# Computed maximum zone-centre phonon frequency without LO shift, Debye temperature and estimated Vickers hardness of crystals of space group Cm that contain antimony

Calculations with PET-OMat-S in UPET gave the maximum zone-centre phonon frequency without LO shift, Debye temperature and estimated Vickers hardness for 11 crystals of space group Cm that contain antimony, which are tabulated below.

\begin{tabular}{lrrr}
\hline
crystal & max. phonon at Γ, no LO shift (cm⁻¹) & elastic Debye temperature (K) & estimated Vickers hardness (GPa) \\
\hline
B3SbAsP & 752 & 622.8 & 16.13 \\
Al4SbAsP2 & 414 & 400.6 & 5.87 \\
Al3SbAsP & 404 & 371.9 & 5.61 \\
Al2Ga2SbAs3 & 335 & 321.2 & 5.47 \\
Ga3SbAsP & 329 & 313.9 & 5.68 \\
Al3Ga2Sb2As3 & 341 & 312.9 & 5.23 \\
Ga5InSb3P3 & 330 & 287.3 & 4.91 \\
Al5InSb4As2 & 345 & 281.5 & 4.37 \\
AlInB2Sb4 & 512 & 260.4 & 4.28 \\
In3SbAsP & 282 & 230.1 & 3.68 \\
GaIn3Sb4 & 187 & 186.4 & 2.72 \\
\hline
\end{tabular}

The calculations placed B3SbAsP at the top of the range in estimated Vickers hardness, with 16.13 GPa, and GaIn3Sb4 at the bottom, with 2.72 GPa. A higher estimated Vickers hardness was, as a rule, accompanied by a higher Debye temperature.

The tendency did not hold for Ga3SbAsP compared with Al3SbAsP: with a higher estimated Vickers hardness (5.68 GPa against 5.61 GPa), Ga3SbAsP had a lower Debye temperature, 313.9 K against 371.9 K. In the series B3SbAsP 16.13 GPa, Al3SbAsP 5.61 GPa, Ga3SbAsP 5.68 GPa, In3SbAsP 3.68 GPa, where only one element changed down its group, the estimated Vickers hardness rose at some steps and fell at others. For the 5 crystals that contain indium, the mean estimated Vickers hardness came to 3.99 GPa. For the remaining crystals it came to 7.33 GPa.